**Calculated minimum direct gap and c-axis phonon-limited hole mobility at 300 K of crystals of space group I4/mmm**

Using r2SCAN as implemented in VASP 6.6.1, we computed the minimum direct gap and c-axis phonon-limited hole mobility at 300 K of 6 crystals of space group I4/mmm. The table below summarizes these values. For the mobility, the bands were fitted to HSE06 in VASP, and the electron–phonon couplings come from a GGA in Quantum ESPRESSO. The mean atomic mass listed here is fixed by the formula and is therefore not an outcome of the calculations.

| crystal | minimum direct gap (eV) | c-axis phonon-limited hole mobility at 300 K (cm²/(V s)) | mean atomic mass (u) |
|---|---|---|---|
| Si | 0.595 | 516.81 | 28.1 |
| BaMg2Sb2 | 1.011 | 66.62 | 85.9 |
| BaMg2As2 | 1.438 | 52.05 | 67.2 |
| BaMg2P2 | 1.642 | 48.19 | 49.6 |
| Zr2N2O | 2.382 | 0.82 | 45.3 |
| Hf2N2O | 2.703 | 0.39 | 80.2 |

Ordering the table by minimum direct gap gives the sequence of crystals obtained by ordering it by c-axis phonon-limited hole mobility at 300 K, turned around. Going down the group in the series BaMg2P2 48.19 cm²/(V s), BaMg2As2 52.05 cm²/(V s), BaMg2Sb2 66.62 cm²/(V s), each replacement raises the c-axis phonon-limited hole mobility at 300 K.